## Table of density, Drude plasma energy and elastic constant C11 for a set of crystals of space group P3m1 that contain platinum

Calculations with r2SCAN in the unnamed code have now been completed for 6 crystals of space group P3m1 that contain platinum, and the table presents the resulting density, Drude plasma energy and elastic constant C11.

| crystal | density (g/cm³) | Drude plasma energy (eV) | C11 (GPa) |
|---|---|---|---|
| Pt2RhIr | 19.4 | 6.8 | 480.1 |
| Al2CuPt | 9.0 | 6.5 | 189.4 |
| CuPtIrRu | 16.5 | 6.3 | 490.4 |
| AlCuPt2 | 14.1 | 5.7 | 313.2 |
| Al3CuPt | 7.3 | 5.4 | 229.6 |
| AgPt2Ru | 16.2 | 5.3 | 374.5 |

A higher elastic constant C11 is, for the most part, accompanied by a higher density. The comparison of CuPtIrRu with Pt2RhIr runs against this tendency. Although the elastic constant C11 of CuPtIrRu is higher, at 490.4 GPa compared with 480.1 GPa, its density of 16.5 g/cm³ is lower than the 19.4 g/cm³ of Pt2RhIr.